**Overview of crystals that contain aluminium with calculated band gaps**

We calculate the band gaps of 15 crystals that contain aluminium with r2SCAN, using GPAW, and collect the values in the table below. The crystal structures come from a prior relaxation with rev-vdW-DF2. The mean atomic mass in the table follows from the formula and is not a calculated result.

| crystal | mean atomic mass (u) | band gap (eV) |
|---|---|---|
| Al2PN (P-6m2) | 25 | 0.0 |
| Al2Ge2Se5 (P-3m1) | 66 | 0.0 |
| Al2Ge2S5 (P-3m1) | 40 | 0.0 |
| AlAuTeSe (P4/nmm) | 108 | 0.0 |
| Al2PBr (P-6m2) | 41 | 0.0 |
| Al2Ge2Te5 (P-3m1) | 93 | 0.0 |
| AlGe2SbS5 (P3m1) | 50 | 0.5 |
| AlB3As2N2 (Pmm2) | 30 | 0.6 |
| NbAlTe4 (I222) | 105 | 0.6 |
| Al2B2PN3 (Pmm2) | 19 | 1.5 |
| AlBCO (P3m1) | 16 | 1.6 |
| AlGa2BN4 (P-6m2) | 29 | 1.8 |
| AlB2N3 (Fmm2) | 15 | 2.7 |
| AlBN2 (P-62m) | 16 | 3.0 |
| Al3B5N8 (Pmm2) | 15 | 3.2 |

In general, the band gap falls as the mean atomic mass rises, although not in every case. The tendency does not hold between NbAlTe4 and Al2PN: the mean atomic mass is 105 u for NbAlTe4 and 25 u for Al2PN, but the band gap is 0.6 eV for NbAlTe4 and 0.0 eV for Al2PN, so NbAlTe4 has the larger band gap. For the 7 crystals that contain boron, the mean band gap comes to 2.1 eV. The remaining crystals average 0.1 eV.